For this exercise we computed the mean nearest-neighbour distance and density of states near the Fermi level of 8 crystals that contain nitrogen with PBEsol, using VASP, and collected the results in the following table.

| crystal | mean nearest-neighbour distance (Å) | DOS within 0.2 eV of the Fermi level (states/eV per atom) |
|---|---|---|
| WN (P-62m) | 2.0269 | 0.8 |
| Hf4CN3 (R-3m) | 2.2505 | 0.3 |
| Ru4N3 (I4/mmm) | 2.0347 | 1.0 |
| NbW3CN3 (P3m1) | 2.1774 | 0.4 |
| Ga3In2As4N (R3m) | 2.3410 | 0.1 |
| GaNi3N (Pm-3m) | 2.0207 | 0.4 |
| V3Mo2N5 (R-3m) | 2.0571 | 0.7 |
| HfTiWN3 (Imm2) | 2.1332 | 0.4 |

The density of states near the Fermi level is highest for Ru4N3, at 1.0 states/eV per atom, and lowest for Ga3In2As4N, at 0.1 states/eV per atom. On the whole, the mean nearest-neighbour distance falls as the density of states near the Fermi level rises: where the density of states near the Fermi level is higher, the mean nearest-neighbour distance is usually smaller. Not every pair follows the trend. Compare Ru4N3 and GaNi3N: the density of states near the Fermi level is 1.0 states/eV per atom for Ru4N3 and 0.4 states/eV per atom for GaNi3N, while the mean nearest-neighbour distance is 2.0347 Å and 2.0207 Å, so here the mean nearest-neighbour distance is larger for the crystal whose density of states near the Fermi level is higher. Whether all of these crystals can be made is not something these calculations reveal, and some exist only on paper.